# Band gap and maximum zone-centre phonon frequency without LO shift of crystals that contain gallium

This table holds calculated values of the band gap and maximum zone-centre phonon frequency without LO shift for 8 crystals that contain gallium. The calculations were done in VASP at the PBE level.

| crystal | structure | band gap (eV) | max. phonon at Γ, no LO shift (cm⁻¹) |
|---|---|---|---|
| Ga5SbP4 | Imm2 | 0.469 | 360.72 |
| Al5GaP6 | P31m | 1.703 | 426.01 |
| GaNi3Hg2 | P4/mmm | 0.000 | 201.72 |
| GaAl3N4 | P3m1 | 3.181 | 793.62 |
| GaIn2As3 | I-4m2 | 0.000 | 231.34 |
| AlGaB2N4 | P3m1 | 3.548 | 1167.46 |
| Cr3GaN | Pm-3m | 0.000 | 647.07 |
| Al4GaAs5 | R3m | 1.122 | 371.91 |

- AlGaB2N4 has the highest maximum zone-centre phonon frequency without LO shift of the table, 1167.46 cm⁻¹. At the other end is GaNi3Hg2, with 201.72 cm⁻¹.
- There is a general tendency for the maximum zone-centre phonon frequency without LO shift to be higher in crystals whose band gap is larger.
- An exception appears with Ga5SbP4 and Cr3GaN. The maximum zone-centre phonon frequency without LO shift of Ga5SbP4 is lower (360.72 cm⁻¹, against 647.07 cm⁻¹ for Cr3GaN), even though Ga5SbP4 has the larger band gap (0.469 eV, against 0.000 eV).